# Crystals of space group Immm: volume per atom and shear modulus from calculation

VASP calculations at the PBEsol level supplied the volume per atom and shear modulus of the 10 crystals of space group Immm collected here.

| crystal | volume per atom (Å³) | shear modulus (GPa) |
|---|---|---|
| KC | 25.61 | 7 |
| Ca2AgPd2 | 21.25 | 26 |
| Ba2PdO3 | 16.97 | 48 |
| Sr2PdO3 | 14.81 | 63 |
| Ca2PdO3 | 12.93 | 65 |
| Ta2WMo | 16.44 | 85 |
| Sc4InN5 | 11.48 | 142 |
| ScTi2N3 | 9.84 | 189 |
| WMo3Si8 | 13.31 | 192 |
| TiNb2C3 | 10.66 | 215 |

KC has the lowest shear modulus in the set, 7 GPa, while that of TiNb2C3 is the highest, at 215 GPa. Crystals with a larger volume per atom tend to have a lower shear modulus. WMo3Si8 and Sc4InN5 do not fit the pattern. The volume per atom of WMo3Si8, 13.31 Å³, is larger than that of Sc4InN5, 11.48 Å³, but its shear modulus is higher: 192 GPa versus 142 GPa. Down a group, the shear modulus declines at each step in this series: Ca2PdO3 65 GPa, Sr2PdO3 63 GPa, Ba2PdO3 48 GPa.